# A table of longitudinal speed of sound, c-axis product of resistivity and mean free path and c-axis Drude plasma energy for crystals that contain silicon

Below you will find 8 crystals that contain silicon. Their longitudinal speed of sound, c-axis product of resistivity and mean free path and c-axis Drude plasma energy were calculated with PBEsol, and VASP was the program used.

| crystal | structure | longitudinal speed of sound (km/s) | c-axis product of resistivity and mean free path (×10⁻¹⁶ Ω m²) | c-axis Drude plasma energy (eV) |
|---|---|---|---|---|
| Ir3Si2 | P-3m1 | 5.30 | 15.5 | 5.8 |
| CaPd2Si2 | I4/mmm | 5.36 | 11.7 | 5.4 |
| Ru2SiGe | P4/mmm | 6.35 | 17.9 | 5.3 |
| TaSiGe | P4/nmm | 5.76 | 17.0 | 4.7 |
| WSi | WC type | 5.70 | 13.9 | 4.4 |
| WSiC2 | P3m1 | 6.72 | 17.7 | 4.0 |
| Ti3MoSi2 | P-3m1 | 6.59 | 10.5 | 3.9 |
| Si5C | P3m1 | 8.36 | 91.8 | 1.5 |

As a general pattern, the c-axis Drude plasma energy tends to be lower where the longitudinal speed of sound is higher. Some crystals may not follow it. Not every pair follows it. Compare Ru2SiGe and WSi: the longitudinal speed of sound of Ru2SiGe is 6.35 km/s, that of WSi is 5.70 km/s, but for the c-axis Drude plasma energy we find 5.3 eV for Ru2SiGe and 4.4 eV for WSi, so the c-axis Drude plasma energy of Ru2SiGe is higher. A quick scan shows that the longitudinal speed of sound ranges from 5.30 km/s for Ir3Si2 up to 8.36 km/s for Si5C.